Computed transverse speed of sound, Poisson's ratio, mean nearest-neighbour distance and elastic constant C12 of selected crystals that contain selenium

This table collects calculated transverse speed of sound, Poisson's ratio, mean nearest-neighbour distance and elastic constant C12 for 7 crystals that contain selenium, obtained with r2SCAN in the unnamed plane-wave code.

| crystal | transverse speed of sound (km/s) | Poisson's ratio | mean nearest-neighbour distance (Å) | C12 (GPa) |
|---|---|---|---|---|
| Zn5Se2S3 (I-4m2) | 2.68 | 0.30 | 2.3731 | 33.45 |
| Y4Se3 (R-3m) | 2.65 | 0.27 | 2.8622 | 30.60 |
| Ga4GeSb2Se (I-42m) | 2.54 | 0.24 | 2.5173 | 39.92 |
| NaAsSe2 (R-3m) | 2.54 | 0.23 | 2.7880 | 22.59 |
| TaSeN (P4/nmm) | 2.46 | 0.34 | 2.3681 | 194.38 |
| MnInAsSe (R3m) | 2.08 | 0.33 | 2.5735 | 43.18 |
| Cd6Se5S (R3) | 1.68 | 0.37 | 2.6104 | 45.10 |

Crystals with a higher elastic constant C12 mostly have a lower transverse speed of sound. Zn5Se2S3 goes against this tendency: its elastic constant C12 is higher than that of NaAsSe2 (33.45 GPa against 22.59 GPa), yet its transverse speed of sound is higher (2.68 km/s against 2.54 km/s). The transverse speed of sound of Zn5Se2S3, 2.68 km/s, is the highest value in the table, and that of Cd6Se5S, 1.68 km/s, is the lowest.